### Crystals of three elements: bulk modulus, volume per atom, formation energy and elastic constant C33

For 10 crystals of three elements, the following table gives the bulk modulus, volume per atom, formation energy and elastic constant C33 as calculated with SevenNet-l3i5 in SevenNet 0.13.0.

| crystal | bulk modulus (GPa) | volume per atom (Å³) | formation energy (eV/atom) | C33 (GPa) |
|---|---|---|---|---|
| Ga3InO6 (R3) | 181.0 | 10.8 | −1.733 | 272.50 |
| ZrZnP (P-62m) | 126.0 | 16.5 | −0.654 | 181.27 |
| TaNbC2 (P4/mmm) | 309.8 | 11.3 | −0.580 | 663.55 |
| Ta4CrC5 (R-3m) | 284.6 | 10.8 | −0.458 | 408.38 |
| La2In8Co (P4/mmm) | 56.4 | 25.3 | −0.380 | 74.95 |
| Ta2Co9Mo (R3m) | 241.1 | 11.9 | −0.205 | 361.55 |
| WSiGe (I4mm) | 215.8 | 14.5 | −0.147 | 494.81 |
| FeCo12Ir (R-3) | 139.6 | 11.2 | 0.034 | 331.76 |
| ZrSiC2 (R3m) | 150.8 | 13.9 | 0.077 | 268.88 |
| Cd3BN3 (P4/mmm) | 91.2 | 14.1 | 0.167 | 142.84 |

On the whole, the bulk modulus rises with the elastic constant C33, with some exceptions. WSiGe and Ta4CrC5 go against this tendency: WSiGe has the higher elastic constant C33 (494.81 GPa against 408.38 GPa), yet its bulk modulus is lower (215.8 GPa against 284.6 GPa). Splitting the table, we find a mean bulk modulus of 278.5 GPa for the 3 crystals that contain tantalum and of 137.3 GPa for the rest. The bulk modulus ranges from 56.4 GPa for La2In8Co to 309.8 GPa for TaNbC2.